### Calculated maximum atomic spin moment and work function for films with (111) faces that contain cobalt

We start from 11 films with (111) faces that contain cobalt. For each of them the table gives the maximum atomic spin moment and work function, calculated at the PBEsol level with Quantum ESPRESSO.

| crystal | crystal structure | film | max. spin moment of an atom (μB) | work function (eV) |
|---|---|---|---|---|
| Cr6Co(111) | – | 11 Å, Co at the surface | 1.23 | 4.58 |
| Co2Rh3(111) | – | 11 Å, Co at the surface | 2.02 | 4.86 |
| Ti2Co3Pt3(111) | – | 8 Å, Pt at the surface | 1.11 | 5.40 |
| FeCo3(111) | Cu3Au type | 6.0 Å | 2.72 | 5.19 |
| Co3Ni2Cu3(111) | – | 8 Å, Co at the surface | 1.80 | 5.19 |
| CoPd(111) | – | 8 Å, Pd at the surface | 1.81 | 5.17 |
| Co3Au(111) | Cu3Au type | 8.4 Å | 1.88 | 5.20 |
| Fe2Co3Ni3(111) | – | 8 Å, Co at the surface | 2.78 | 5.18 |
| TiCo3(111) | – | 8 Å, Co at the surface | 1.35 | 4.92 |
| Co(111) | fcc | 16.1 Å | 1.80 | 5.19 |
| AlCo3(111) | Cu3Au type | 8.1 Å | 1.60 | 4.88 |

For these crystals, the work function and the maximum atomic spin moment appear to vary independently of each other. With a work function of 5.18 eV and 5.19 eV, Fe2Co3Ni3(111) and Co(111) are almost alike in this respect. Their maximum atomic spin moment is not: 2.78 μB against 1.80 μB.